### Computed mean nearest-neighbour distance and effective electron mass of crystals that contain aluminium

This table gives calculated values of the mean nearest-neighbour distance and effective electron mass for 10 crystals that contain aluminium. The calculations used PBE and were carried out in VASP.

```
crystal             mean nearest-neighbour distance (Å)  electron mass (mₑ)
GaAl3As4 (R3m)                                     2.48                 0.1
Al2GaInAs2P2 (R3m)                                 2.43                 0.1
MgAlIn3CdS8 (R3m)                                  2.51                 0.2
AlGaS3 (C2/m)                                      2.32                 0.2
ZnAlGa3CdO8 (Cm)                                   1.93                 0.2
Sc2Al3GaN6 (P4mm)                                  2.06                 0.2
Al2CdS4 (I-4)                                      2.32                 0.3
AlInB2N4 (P-4m2)                                   1.74                 0.4
Sc4AlInN6 (Pmmn)                                   2.18                 0.4
Nb3AlGa2N8 (Pm)                                    1.93                 1.0
```

The mean nearest-neighbour distance ranges from 1.74 Å for AlInB2N4 to 2.51 Å for MgAlIn3CdS8. In general, the mean nearest-neighbour distance tends to be smaller where the effective electron mass is larger. Al2CdS4 and ZnAlGa3CdO8 do not follow the tendency. The effective electron mass is 0.3 mₑ for Al2CdS4 and 0.2 mₑ for ZnAlGa3CdO8, so larger for Al2CdS4, while the mean nearest-neighbour distance of Al2CdS4 (2.32 Å) is larger than that of ZnAlGa3CdO8 (1.93 Å).